Below are outward shift of the neighbours and maximum gap near the Fermi level for 15 point defects in crystals that contain silicon. All values come from PBEsol calculations run in GPAW.

```
crystal    crystal structure                                                                         defect  mean outward shift of neighbours (Å)  max. gap near the Fermi level (eV)
SiC                 wurtzite  Si-on-C antisite, −0.75% biaxial strain in the (0001) plane, cell of 36 atoms                                  0.26                                1.29
Si3Ge2C5                 R3m                                      C vacancy (site 2 of 5), cell of 39 atoms                                  0.08                                0.24
SiP                        –                               P vacancy (site 1 of 3), sheet, cell of 35 atoms                                 −0.16                                0.64
Si2P2S                Cmc2_1                                                   Si vacancy, cell of 29 atoms                                  0.06                                0.43
Si5GeSn2               P-42m                                            Sn-on-Ge antisite, cell of 32 atoms                                  0.14                                0.31
SiSnC2                  P3m1                            C vacancy (next to 3 Si and 1 Sn), cell of 35 atoms                                  0.00                                0.53
SiGe                      Pm                              Si-on-Ge antisite (site 3 of 4), cell of 32 atoms                                 −0.04                                0.27
Si5Sn                  I-4m2                                            Si-on-Sn antisite, cell of 30 atoms                                 −0.17                                0.33
Si4SnC5                  I-4                                                   Si vacancy, cell of 29 atoms                                  0.21                                0.56
Ge2SiN4               P2_1/m                                      N vacancy (site 3 of 4), cell of 27 atoms                                 −0.12                                0.74
Si3Ge3N8                  R3                                     N vacancy (next to 3 Si), cell of 27 atoms                                 −0.01                                1.69
Si3Ge2Sn                P3m1                                            Ge-on-Sn antisite, cell of 24 atoms                                 −0.12                                0.24
ZrSiC2                   R3m                                             C-on-Si antisite, cell of 28 atoms                                 −0.27                                0.82
Si3Ge                   Pmm2     Si-on-Ge antisite, +1% biaxial strain in the (100) plane, cell of 32 atoms                                 −0.04                                0.23
SiGeSn2C4              P-4m2                                            Si-on-Ge antisite, cell of 32 atoms                                 −0.08                                1.16
```

Across these crystals, the outward shift of the neighbours varies without a clear dependence on the maximum gap near the Fermi level. The outward shift of the neighbours ranges from −0.27 Å for the C-on-Si antisite in ZrSiC2 to 0.26 Å for the Si-on-C antisite in SiC.